Calculated with PBEsol in Quantum ESPRESSO, the band gap and mean nearest-neighbour distance of 12 films that contain aluminium are collected in the table below.

\begin{tabular}{lrrrr}
\hline
crystal & crystal structure & film & band gap (eV) & mean nearest-neighbour distance (Å) \\
\hline
AlP(0001) & R-3m & 13.2 Å & 0.000 & 2.3311 \\
TiNb3Al2Ru6(10-10) & P-3m1 & 7.5 Å & 0.000 & 2.5363 \\
AlCu(100) & C2/m & 5.9 Å & 0.000 & 2.4106 \\
BaAl2In2(010) & Imm2 & 4.7 Å & 0.000 & 2.8967 \\
Al2RhRu(110) & P4/mmm & 8.4 Å & 0.000 & 2.5448 \\
Zr2ZnAl2Ni(010) & C2/m & 7.6 Å & 0.000 & 2.5364 \\
Al3Ni(11-20) & R-3m & 7.1 Å & 0.000 & 2.4773 \\
ScAlInN3(11-20) & P3m1 & 6.2 Å & 0.334 & 2.0105 \\
Sr3AlN3(0001) & P6\_3/m & 13.3 Å & 0.567 & 2.1480 \\
Al2AsP(110) & – & 8 Å, P at the surface & 1.126 & 2.3716 \\
Sc3AlInN5(010) & Cm & 6.7 Å & 1.588 & 2.1276 \\
GaAl3N4(010) & Cm & 7.8 Å & 2.447 & 1.8506 \\
\hline
\end{tabular}

Where the band gap is larger, the mean nearest-neighbour distance is usually smaller. Al2AsP(110) and ScAlInN3(11-20) run against this tendency: Al2AsP(110) has the larger band gap (1.126 eV against 0.334 eV), yet its mean nearest-neighbour distance is larger, 2.3716 Å against 2.0105 Å. BaAl2In2(010) has the largest mean nearest-neighbour distance, 2.8967 Å, while GaAl3N4(010) has the smallest, 1.8506 Å.